Computed lattice parameter c, bulk modulus and elastic constant C13 across crystals of the NiAs type

The table lists the lattice parameter c, bulk modulus and elastic constant C13 of 11 crystals of the NiAs type. All values were calculated with PBEsol in VASP 6.6.1.

\begin{tabular}{lrrr}
\hline
crystal & c (Å) & bulk modulus (GPa) & C13 (GPa) \\
\hline
LaTe & 8.026 & 59 & 54 \\
AlSb & 6.378 & 67 & 52 \\
PdBi & 5.617 & 106 & 90 \\
PdTe & 5.620 & 117 & 86 \\
NiTe & 5.185 & 118 & 82 \\
CoBi & 5.248 & 124 & 92 \\
NiSb & 5.077 & 130 & 90 \\
ZrSe & 7.381 & 131 & 94 \\
NiSe & 5.104 & 138 & 100 \\
CdO & 5.738 & 139 & 97 \\
NiS & 5.075 & 160 & 117 \\
\hline
\end{tabular}

A higher bulk modulus usually goes with a higher elastic constant C13 in this table. Not all pairs follow the trend. NiTe has a higher bulk modulus than PdBi (118 GPa vs. 106 GPa). Its elastic constant C13 is lower, though: 82 GPa vs. 90 GPa. Split the table by whether the crystals contain nickel. The 4 that do have a mean bulk modulus of 136 GPa. The others have 106 GPa.